Calculations with PBEsol in Quantum ESPRESSO 7.5 gave the maximum shift of a host atom, defect formation energy and outward shift of the neighbours of 12 indium vacancies, which are listed in the table.

| crystal | crystal structure | defect | max. shift of a host atom (Å) | defect formation energy (eV) | mean outward shift of neighbours (Å) |
|---|---|---|---|---|---|
| ScIn3 | Cu3Au type | In vacancy, cell of 31 atoms | 0.136 | 0.181 | -0.061 |
| InAg3 | P-3m1 | In vacancy, cell of 35 atoms | 0.106 | 0.201 | -0.059 |
| Ga3InP4 | R3m | In vacancy, cell of 31 atoms | 0.411 | 3.245 | -0.325 |
| ScIn3N4 | P4/mmm | In vacancy (site 2 of 2), −3% biaxial strain in the (001) plane, cell of 31 atoms | 0.153 | 3.654 | 0.116 |
| Nb3In | Pm-3n | In vacancy, cell of 31 atoms | 0.068 | 3.663 | -0.068 |
| Y3ScIn2N6 | Pmmm | In vacancy, cell of 23 atoms | 0.280 | 3.993 | 0.227 |
| InTlS2 | R-3m | In vacancy, cell of 27 atoms | 0.195 | 4.175 | 0.190 |
| Al3InN4 | P3m1 | In vacancy (site 2 of 2), cell of 47 atoms | 0.212 | 5.478 | 0.048 |
| ScInCu2O4 | P-3m1 | In vacancy, cell of 31 atoms | 0.302 | 6.019 | 0.177 |
| AlGa2InO6 | R3 | In vacancy, cell of 39 atoms | 0.326 | 7.980 | 0.106 |
| ZnIn4CdO8 | F-43m | In vacancy, cell of 27 atoms | 0.262 | 8.552 | 0.204 |
| AlGaIn2O6 | P-6m2 | In vacancy, cell of 29 atoms | 0.269 | 8.967 | 0.250 |

The defect formation energy mostly rose with the outward shift of the neighbours across the table. Against this, the In vacancy in Y3ScIn2N6 had a larger outward shift of the neighbours than the In vacancy in AlGa2InO6 (0.227 Å and 0.106 Å), while its defect formation energy was lower (3.993 eV and 7.980 eV). The comparison of the In vacancy in ScIn3 with the In vacancy in Ga3InP4 also went against the tendency: with the larger outward shift of the neighbours of the two (-0.061 Å against -0.325 Å), the In vacancy in ScIn3 still had the lower defect formation energy (0.181 eV against 3.245 eV). Of all entries, the In vacancy in AlGaIn2O6 gave the largest outward shift of the neighbours (0.250 Å) and the In vacancy in Ga3InP4 the smallest (-0.325 Å).